### Band gaps across a set of crystals of space group P3_121

For 8 crystals of space group P3_121, we calculated the band gaps with HSE06 in VASP, and the results are listed in the table. Before these calculations, the structures had been relaxed with PBEsol, which is not the method used for the values here. The mean atomic mass in the table is not a calculated result. It follows directly from the chemical formula.

| crystal | mean atomic mass (u) | band gap (eV) |
|---|---|---|
| TiO2 | 27 | 5.1 |
| GeO2 | 35 | 5.3 |
| ZrO2 | 41 | 6.1 |
| SnO2 | 50 | 3.4 |
| BaZnO2 | 59 | 4.0 |
| Se | 79 | 1.1 |
| BaHgO2 | 92 | 3.8 |
| CdTe | 120 | 1.0 |

In most cases, going to a crystal with a larger band gap brings a lower mean atomic mass. The tendency does not hold everywhere. Take ZrO2 and TiO2: ZrO2 has the larger band gap, 6.1 eV against 5.1 eV, but its mean atomic mass of 41 u is higher than the 27 u of TiO2. If we sort the table by band gap, ZrO2 comes out on top with 6.1 eV and CdTe at the bottom with 1.0 eV.